**Surface energy and mean nearest-neighbour distance across films with (110) faces that contain oxygen**

The numbers below are calculated, not measured: surface energy and mean nearest-neighbour distance for 9 films with (110) faces that contain oxygen, obtained with SevenNet-l3i5 in SevenNet.

<table>
<tr><th>crystal</th><th>crystal structure</th><th>film</th><th>surface energy (J/m²)</th><th>mean nearest-neighbour distance (Å)</th></tr>
<tr><td>BaSrO2(110)</td><td>P4/mmm</td><td>10.9 Å</td><td>0.3</td><td>2.5812</td></tr>
<tr><td>Pb2ClOF(110)</td><td>Cmme</td><td>8.0 Å</td><td>0.3</td><td>2.4084</td></tr>
<tr><td>NaAgO(110)</td><td>half-Heusler</td><td>4.0 Å</td><td>0.4</td><td>2.1909</td></tr>
<tr><td>MgZnCd2S2O2(110)</td><td>Amm2</td><td>3.5 Å</td><td>0.4</td><td>2.0394</td></tr>
<tr><td>Mg3ZnO4(110)</td><td>P4/mmm</td><td>4.2 Å</td><td>0.8</td><td>2.1273</td></tr>
<tr><td>ZrSiO4(110)</td><td>I4_1/amd</td><td>9.4 Å</td><td>1.1</td><td>1.7319</td></tr>
<tr><td>LiInO2(110)</td><td>I4_1/amd</td><td>4.6 Å</td><td>1.4</td><td>2.0498</td></tr>
<tr><td>Mg4ZnO5(110)</td><td>I4/m</td><td>18.9 Å</td><td>1.4</td><td>2.0772</td></tr>
<tr><td>SiO2(110)</td><td>I-4</td><td>18.8 Å</td><td>1.6</td><td>1.6110</td></tr>
</table>

Looking down the columns, crystals with a higher surface energy usually show a smaller mean nearest-neighbour distance. Compare Mg4ZnO5(110) with MgZnCd2S2O2(110). Although Mg4ZnO5(110) has the higher surface energy, 1.4 J/m² against 0.4 J/m², its mean nearest-neighbour distance of 2.0772 Å is larger than that of MgZnCd2S2O2(110), 2.0394 Å.